Table of density and volume per atom for crystals of space group Im-3m

Here are calculated density and volume per atom for 8 crystals of space group Im-3m. The calculations were done with PBEsol in the unnamed plane-wave code. Mean atomic masses are not from the calculations but from the formulas.

```
crystal      mean atomic mass (u)  density (g/cm³)  volume per atom (Å³)
Si                             28             1.87                 24.96
Si4B                           25             3.03                 13.50
Ge                             73             4.21                 28.65
Sn                            119             4.50                 43.76
ZrTi15C16                      31             5.16                 10.08
BaSr3Ti4O12                    39             5.44                 11.97
Hg4Pt                         199            13.70                 24.17
W3Si                          145            14.06                 17.12
```

Sorting by density puts the crystals roughly, but not exactly, in order of rising mean atomic mass. One exception is ZrTi15C16: its density is higher than that of Ge (5.16 g/cm³ against 4.21 g/cm³), yet its mean atomic mass is lower (31 u against 73 u). Ge has the heavier atoms and still the lower density. Density is the mean atomic mass over the volume per atom, and each atom of Ge takes up more room, 28.65 Å³ compared with 10.08 Å³ for ZrTi15C16. Density ranges from 1.87 g/cm³ for Si up to 14.06 g/cm³ for W3Si.